### Formation energy and density for a set of crystals of space group C222

This table gives the formation energy and density of 14 crystals of space group C222. The figures were calculated, using PET-OMAD-S within UPET.

| crystal | formation energy (eV/atom) | density (g/cm³) |
|---|---|---|
| ZnCd3P8 | -0.1194 | 4.330 |
| AlIn4SbAs6 | -0.1000 | 5.213 |
| AlGa2In3As6 | -0.2575 | 5.227 |
| Zn6Te4SeS | -0.4870 | 5.511 |
| Ga3Ge2BiSe8 | -0.2493 | 6.133 |
| Ti2WMoSi8 | -0.5760 | 6.151 |
| CdHgAs2P2 | 0.0036 | 6.202 |
| TiTa2Si6 | -0.6139 | 7.538 |
| In8CdAu | -0.0363 | 8.149 |
| AuPdSb8 | 0.0148 | 8.397 |
| ZrTaW2Si8 | -0.4588 | 8.420 |
| Ti2WGe6 | -0.3581 | 8.683 |
| HfW2Si6 | -0.4396 | 9.388 |
| CdAuPb8 | 0.0319 | 11.175 |

- Sorting the crystals by formation energy does not bring any clear order to the density.
- The 3 crystals that contain gold have a mean density of 9.240 g/cm³, the others a mean of 6.618 g/cm³.
- The highest density in the table belongs to CdAuPb8, at 11.175 g/cm³, and the lowest to ZnCd3P8, at 4.330 g/cm³.

Some of these crystals exist only on paper, and calculations of this kind do not show whether all of them can be made.